### Crystals of space group P4/nmm: c-axis thermal expansion coefficient at 300 K, elastic constant C12, mean nearest-neighbour distance and shear modulus

The table lists the c-axis thermal expansion coefficient at 300 K, elastic constant C12, mean nearest-neighbour distance and shear modulus of 9 crystals of space group P4/nmm, calculated with PET-OMAD-S in UPET.

| crystal | c-axis thermal expansion coefficient at 300 K (×10⁻⁶/K) | C12 (GPa) | mean nearest-neighbour distance (Å) | shear modulus (GPa) |
|---|---|---|---|---|
| NaAlSi | 28.5 | 34.62 | 2.74 | 21.56 |
| WMo | 5.3 | 200.16 | 2.72 | 107.11 |
| CuW | 13.1 | 223.00 | 2.57 | 72.50 |
| KMgSb | 27.4 | 9.32 | 3.13 | 14.45 |
| TiSiSe | 7.2 | 94.56 | 2.57 | 78.42 |
| KLiTe | 60.5 | 7.95 | 3.06 | 12.13 |
| LiBeSb | 38.9 | 23.27 | 2.62 | 21.72 |
| NaLiS | 42.1 | 4.69 | 2.56 | 25.49 |
| KCdBi | 8.5 | 11.80 | 3.21 | 11.51 |

Among the listed crystals, the mean nearest-neighbour distance is largest for KCdBi (3.21 Å) and smallest for NaLiS (2.56 Å). In general, the shear modulus is lower where the mean nearest-neighbour distance is larger. Compared with NaLiS, WMo has a larger mean nearest-neighbour distance (2.72 Å against 2.56 Å) and nevertheless a higher shear modulus (107.11 GPa against 25.49 GPa). The mean nearest-neighbour distance is almost equal for CuW and NaLiS, at 2.57 Å and 2.56 Å. The shear modulus, in contrast, is 72.50 GPa for CuW and 25.49 GPa for NaLiS.